MACE-MPA-0+D3(BJ) calculations in MACE 0.3.16 gave the substitution energy and distance to the site's neighbours listed here for 9 point defects in crystals that contain selenium.

| crystal | crystal structure | defect | substitution energy (eV) | mean distance to neighbours (Å) |
|---|---|---|---|---|
| Mo4SeS7 | Pm | Bi-doped, cell of 24 atoms | 5.979 | 2.637 |
| HfSe2 | CdI2 type | Bi-doped, cell of 27 atoms | 2.280 | 3.016 |
| W2SeS3 | C2/m | Fe-doped, cell of 24 atoms | 1.931 | 2.359 |
| Zn6TeSe3S2 | Pm | P-doped, cell of 24 atoms | 1.211 | 2.306 |
| Ga2In2Se3S | P3m1 | P-doped, cell of 32 atoms | 1.195 | 2.382 |
| Sb2As2Te3Se3 | R3m | P-doped, cell of 30 atoms | 1.119 | 2.775 |
| Ga3InSe4 | P3m1 | Sn-doped, cell of 32 atoms | 0.220 | 2.619 |
| WMoSe2S2 | P3m1 | Sc-doped, cell of 24 atoms | -0.595 | 2.541 |
| WTeSe | – | Nb-doped, sheet, cell of 36 atoms | -1.337 | 2.688 |

In this set, distance to the site's neighbours and substitution energy appeared unrelated. Each defect was neutral, and its energy was calculated for exchange of atoms with the pure elements.